# Calculated shear modulus, bulk modulus, mean nearest-neighbour distance and minimum optical phonon frequency: crystals that contain bromine

For 9 crystals that contain bromine, we calculated the shear modulus, bulk modulus, mean nearest-neighbour distance and minimum optical phonon frequency with SevenNet-0, using SevenNet 0.13.0. The results are collected in the table.

```
crystal,shear modulus (GPa),bulk modulus (GPa),mean nearest-neighbour distance (Å),min. optical phonon at Γ (cm⁻¹)
CsKBrNO8 (I-4m2),6.2,17.83,1.7618,25
Cu2BrCl (Pmc2_1),11.3,56.73,2.3598,37
Na6IBrO2 (P4/mmm),22.2,35.81,2.5167,66
K6IBrO2 (P4/mmm),12.9,19.78,2.8768,39
Na3BrCl2 (P-6m2),9.5,21.26,2.8881,52
BaPbBr2F2 (R-3m),7.3,31.73,2.9008,-97
Rb2SrSnBr6 (P2_1/c),6.0,14.98,3.1166,-53
Cs6IBrO2 (P4/mmm),7.5,15.76,3.1752,16
K2IBr (P4/mmm),5.2,14.92,3.5962,31
```

In most cases, the crystals whose bulk modulus is higher are those whose mean nearest-neighbour distance is smaller. Not every pair fits. Take BaPbBr2F2 (bulk modulus 31.73 GPa, mean nearest-neighbour distance 2.9008 Å) and CsKBrNO8 (bulk modulus 17.83 GPa, mean nearest-neighbour distance 1.7618 Å): BaPbBr2F2 has the higher bulk modulus, yet its mean nearest-neighbour distance is larger. Of all crystals in the table, K2IBr has the largest mean nearest-neighbour distance (3.5962 Å), and CsKBrNO8 has the smallest mean nearest-neighbour distance (1.7618 Å). By convention, the table gives imaginary phonon frequencies as negative values. If such a value occurs, the structure is not stable in this form.